# A table of formation energy, effective hole mass and minimum direct gap for crystals that contain aluminium

For 8 crystals that contain aluminium, the formation energy, effective hole mass and minimum direct gap were computed with PBEsol in VASP, and the results appear in the table.

| crystal | formation energy (eV/atom) | hole mass (mₑ) | minimum direct gap (eV) |
|---|---|---|---|
| Al3Ga2In2Sb7 (I-4m2) | −0.09 | 0.1 | 0.40 |
| AlGa5As6 (R3) | −0.32 | 0.1 | 0.57 |
| Al4Ga2As3P3 (Pm) | −0.45 | 0.2 | 1.28 |
| Al4In2As3P3 (Cm) | −0.39 | 0.2 | 1.52 |
| Al2GaP2N (I-4m2) | −0.61 | 0.3 | 0.35 |
| Al2GaInSe6 (Pm) | −0.63 | 0.7 | 0.76 |
| LaAl2SbO6 (I-42m) | −2.76 | 0.9 | 1.89 |
| La2YAlO6 (Amm2) | −3.41 | 1.1 | 3.04 |

The effective hole mass and the formation energy tended to move in opposite directions in this table. The mean effective hole mass was 0.3 mₑ for the 5 crystals that contain gallium and 0.7 mₑ for the remainder.